Crystals that contain cobalt: formation energy and Debye temperature

Table entries give the formation energy and Debye temperature for 13 crystals that contain cobalt. These values come from MACE-MPA-0 calculations carried out in MACE 0.3.16.

```
crystal       structure  formation energy (eV/atom)  elastic Debye temperature (K)
Zr4CoIr3Sb4       P-43m                     -0.8635                         315.71
CoMo7              Cmmm                      0.0983                         408.11
CoCuW6             Pm-3                      0.1501                         338.31
ZrHfCoNi3Si4         P2                     -0.7923                         465.25
Al5Co            P4/mmm                     -0.1945                         438.79
Co3RuSi8           C2/m                     -0.4213                         377.40
CoRh             P4/nmm                      0.0595                         471.39
CoPd5C2              C2                      0.2423                         265.06
FeCoNi4Pt6       I4/mmm                     -0.1275                         328.70
In4CoAu            R-3m                     -0.1113                         210.27
Mn2CoNi          P4/mmm                     -0.0540                         471.78
CoAgSn8            C222                     -0.0151                         163.60
CoRu5Mo2           Amm2                     -0.0275                         495.50
```

The formation energy and the Debye temperature appear to vary independently of each other within this set.